Densities of states near the Fermi level computed for crystals that contain gold

The table below lists the densities of states near the Fermi level of 11 crystals that contain gold, calculated with LDA in SIESTA 5.4.2. All structures used here were relaxed beforehand with PBEsol. The mean atomic mass was obtained from the formula and not from the calculations.

| crystal | mean atomic mass (u) | DOS within 0.2 eV of the Fermi level (states/eV per atom) |
|---|---|---|
| HfAu2 (I4/mmm) | 190.8 | 0.49 |
| Au2PdSn (Heusler) | 154.8 | 0.47 |
| Au4SiPbBi2P2 (Amm2) | 150.3 | 0.35 |
| Al2CuAu (P2_1/m) | 78.6 | 0.23 |
| GaAu2Si2B (P-6m2) | 88.4 | 0.23 |
| InAuTeSe (P4mm) | 129.6 | 0.42 |
| CuAu2 (C2/c) | 152.5 | 0.28 |
| CuAu3Sn4 (C2/m) | 141.2 | 0.33 |
| AuPt3 (Cu3Au type) | 195.6 | 1.02 |
| CuAuSn2 (Pnnm) | 124.5 | 0.32 |
| Au2Ge (P6_3/mmc) | 155.5 | 0.28 |

In general, a higher mean atomic mass is accompanied by a higher density of states near the Fermi level. Not all crystals follow this pattern. The mean atomic mass is higher for Au2Ge (155.5 u) than for InAuTeSe (129.6 u), whereas the density of states near the Fermi level of Au2Ge (0.28 states/eV per atom) is lower than that of InAuTeSe (0.42 states/eV per atom).